Below are the ionisation energy and electron affinity of 19 films that contain oxygen. They come from PBEsol calculations in VASP.

| crystal | crystal structure | film | ionisation energy (eV) | electron affinity (eV) |
|---|---|---|---|---|
| Ca3MnO4(010) | C2/m | 8.3 Å | 1.946 | 1.747 |
| Ti3Ta2O10(001) | – | 7 Å, Ta at the surface | 3.675 | 3.531 |
| BaCuO2(001) | Cmcm | 8.0 Å | 3.690 | 3.075 |
| Ca3CdO4(110) | P4/mmm | 7.1 Å | 4.205 | 2.312 |
| Mg3ZnO4(11-20) | R-3m | 7.5 Å | 4.658 | 3.325 |
| ZrO2(100) | P4_2/nmc | 5.4 Å | 4.736 | 2.183 |
| NaSbO2(001) | C2/c | 6.6 Å | 4.767 | 3.244 |
| VCrO4(110) | Cmcm | 13.8 Å | 4.883 | 4.699 |
| Cu2O(111) | Pn-3m | 4.9 Å | 5.225 | 4.452 |
| Ta2O5(010) | – | 13 Å, O at the surface | 5.635 | 4.727 |
| LiHC2O2(010) | P-1 | 14.1 Å | 6.288 | 3.333 |
| ScAlO3(11-20) | R3m | 9.6 Å | 6.293 | 2.372 |
| HfSiO4(100) | Pmn2_1 | 4.5 Å | 6.452 | 3.507 |
| GaAuO3(010) | Cc | 6.3 Å | 6.541 | 5.024 |
| GaInO3(001) | C2/m | 5.9 Å | 6.650 | 5.893 |
| ZnSiO3(100) | C2/m | 5.9 Å | 6.876 | 4.327 |
| SnSiO4(010) | P2_12_12 | 9.8 Å | 7.141 | 5.250 |
| TaPO5(100) | – | 10 Å, O at the surface | 7.561 | 5.094 |
| SnO2(010) | Pbca | 9.7 Å | 8.170 | 6.501 |

The ionisation energy is highest for SnO2(010), at 8.170 eV, and lowest for Ca3MnO4(010), at 1.946 eV. A trend links the two properties. When the electron affinity is larger, the ionisation energy is usually higher as well. Ti3Ta2O10(001) and ScAlO3(11-20) go against this trend. The electron affinity of Ti3Ta2O10(001) is larger (3.531 eV against 2.372 eV). Yet its ionisation energy is lower: 3.675 eV against 6.293 eV. Another exception involves VCrO4(110) and HfSiO4(100). VCrO4(110) has the larger electron affinity, with 4.699 eV compared with 3.507 eV for HfSiO4(100). Even so, its ionisation energy of 4.883 eV is lower than the 6.452 eV of HfSiO4(100). Compare Ti3Ta2O10(001) and HfSiO4(100). Their electron affinities, 3.531 eV and 3.507 eV, are almost equal. Their ionisation energies, 3.675 eV and 6.452 eV, are clearly different. On average, the ionisation energy is 6.823 eV for the 3 crystals that contain silicon. For the rest, it is 5.308 eV.